Table of band gap, mean nearest-neighbour distance and lattice parameter b for crystals of space group Pm that contain tellurium

For 6 crystals of space group Pm that contain tellurium, the table gives the band gap, mean nearest-neighbour distance and lattice parameter b as calculated with AM05 in VASP 6.6.1.

```json
[
  {"crystal": "GaInTeS", "band gap (eV)": 1.10, "mean nearest-neighbour distance (Å)": 2.5151, "b (Å)": 4.034},
  {"crystal": "Hg4TeSe2S", "band gap (eV)": 0.00, "mean nearest-neighbour distance (Å)": 2.6305, "b (Å)": 4.380},
  {"crystal": "Mg4TeSe2S", "band gap (eV)": 1.90, "mean nearest-neighbour distance (Å)": 2.5422, "b (Å)": 4.261},
  {"crystal": "Zn4TeSe2S", "band gap (eV)": 0.75, "mean nearest-neighbour distance (Å)": 2.4097, "b (Å)": 4.022},
  {"crystal": "Cd4TeSe2S", "band gap (eV)": 0.42, "mean nearest-neighbour distance (Å)": 2.6200, "b (Å)": 4.354},
  {"crystal": "CdHg5Te6", "band gap (eV)": 0.00, "mean nearest-neighbour distance (Å)": 2.8294, "b (Å)": 4.638}
]
```

Ranking the crystals by mean nearest-neighbour distance gives exactly their ranking by lattice parameter b. The mean nearest-neighbour distance ranges from 2.4097 Å for Zn4TeSe2S to 2.8294 Å for CdHg5Te6.